For 12 crystals that contain tantalum, the table gives volume per atom and density. The values come from optB88-vdW calculations that I run in CP2K 2026.2.

| crystal | structure | volume per atom (Å³) | density (g/cm³) |
|---|---|---|---|
| TaNb3S8 | P-6m2 | 20.01 | 4.952 |
| TaW2MoS8 | P3m1 | 18.79 | 6.635 |
| TaPtS4 | P2/m | 20.27 | 6.886 |
| TaWSe2S2 | P-6m2 | 20.58 | 7.891 |
| TaP | WC type | 16.04 | 10.967 |
| TaP | I4_1md | 15.98 | 11.010 |
| Sr2Ta2GaIr4 | C2/m | 22.10 | 11.487 |
| TaAs | WC type | 17.80 | 11.937 |
| TaNb | R-3m | 18.81 | 12.088 |
| Ta3AlC | Pm-3m | 15.73 | 12.282 |
| ZrTa3C4 | Pmmm | 11.52 | 12.289 |
| TaWCN | P3m1 | 10.76 | 15.076 |

Of all the crystals here, Sr2Ta2GaIr4 comes out with the largest volume per atom (22.10 Å³), while TaWCN has the smallest (10.76 Å³). Crystals with a larger volume per atom mostly have a lower density, though not without exception. Compare Sr2Ta2GaIr4 with TaW2MoS8. The volume per atom is 22.10 Å³ for Sr2Ta2GaIr4 and 18.79 Å³ for TaW2MoS8. The density is 11.487 g/cm³ and 6.635 g/cm³. So Sr2Ta2GaIr4 has the larger volume per atom and yet the higher density. Although Sr2Ta2GaIr4 takes up more room per atom than TaW2MoS8, it is the denser of the two. Its mean atomic mass is 152.9 u compared with 75.1 u, and that outweighs the larger volume. The crystals that contain carbon (3 of them) have a mean volume per atom of 12.67 Å³, the others one of 18.93 Å³. The volume per atom hardly separates TaW2MoS8 (18.79 Å³) from TaNb (18.81 Å³), while the density does: 6.635 g/cm³ for TaW2MoS8, 12.088 g/cm³ for TaNb.